For 11 crystals of space group I4/mmm that contain oxygen, we calculated the volume per atom, formation energy and band gap with PBE, using the unnamed code, and the results are collected in the table below. No calculation is needed for the mean atomic mass, which follows from the formula of each crystal.

\begin{tabular}{lrrrr}
\hline
crystal & volume per atom (Å³) & formation energy (eV/atom) & mean atomic mass (u) & band gap (eV) \\
\hline
HfTi3O8 & 9.825 & -2.8749 & 37.5 & 1.3 \\
Zr3HfO8 & 11.128 & -3.3550 & 48.3 & 3.3 \\
Sr4As2O & 27.881 & -1.6118 & 73.8 & 1.2 \\
Ba2Tl2CuO6 & 16.508 & -1.3982 & 76.6 & 0.0 \\
Zr3TiO8 & 10.739 & -3.1707 & 37.5 & 1.7 \\
BaSrCa2Ti4O12 & 12.150 & -3.0946 & 34.4 & 1.8 \\
SrLi2Ta2O7 & 12.176 & -2.8014 & 47.9 & 2.2 \\
Nd2FeO4 & 12.963 & -2.5870 & 58.3 & 0.0 \\
Ba2MnMoO6 & 13.777 & -2.3561 & 52.2 & 0.0 \\
Nd2CoO4 & 12.713 & -2.5181 & 58.8 & 0.0 \\
Ba4Hf2TiNbO12 & 14.225 & -3.1402 & 62.0 & 0.0 \\
\hline
\end{tabular}

Crystals with a larger band gap tend to have a lower mean atomic mass. Compare Sr4As2O with Nd2FeO4. The band gap is larger for Sr4As2O (1.2 eV against 0.0 eV), but the mean atomic mass of Sr4As2O is higher (73.8 u against 58.3 u). Zr3HfO8 and HfTi3O8 likewise do not follow the pattern: with a band gap of 3.3 eV, Zr3HfO8 lies above HfTi3O8 at 1.3 eV, but the mean atomic mass of Zr3HfO8, 48.3 u, is higher than the 37.5 u found for HfTi3O8. Whether all of these crystals can be made is not something these calculations reveal, and some of them have so far existed only on paper.